Calculations with PET-OMat-S in UPET provide the substitution energy and change in volume per atom of 6 magnesium-doped crystals, which are set out in the table below.

| crystal | crystal structure | defect | substitution energy (eV) | change in volume (%) |
|---|---|---|---|---|
| ScNb3Re2 | Imm2 | Mg-doped, cell of 36 atoms | 1.269 | −0.3 |
| Ti3Al5Co4 | Pm | Mg-doped, cell of 24 atoms | 1.138 | 0.7 |
| CdPd5Se | P4/mmm | Mg-doped, cell of 28 atoms | −0.914 | −0.6 |
| GaIn3P4 | Pmm2 | Mg-doped, +1.5% biaxial strain in the (001) plane, cell of 32 atoms | −0.240 | −0.3 |
| SiGe | Cm | Mg-doped, cell of 32 atoms | 1.501 | 0.9 |
| Al6Ag | C2/m | Mg-doped, cell of 28 atoms | −0.022 | 0.7 |

The highest substitution energy in the table is found for Mg-doped SiGe, namely 1.501 eV, and the lowest for Mg-doped CdPd5Se, namely −0.914 eV. Looking across the table, the substitution energy is mostly higher where the change in volume per atom is larger, even if this does not hold for every pair of crystals. The comparison between Mg-doped Al6Ag and Mg-doped ScNb3Re2 does not fit this picture. The change in volume per atom of Mg-doped Al6Ag is 0.7 %, larger than the −0.3 % of Mg-doped ScNb3Re2, but the substitution energy of Mg-doped Al6Ag is lower, at −0.022 eV compared with 1.269 eV.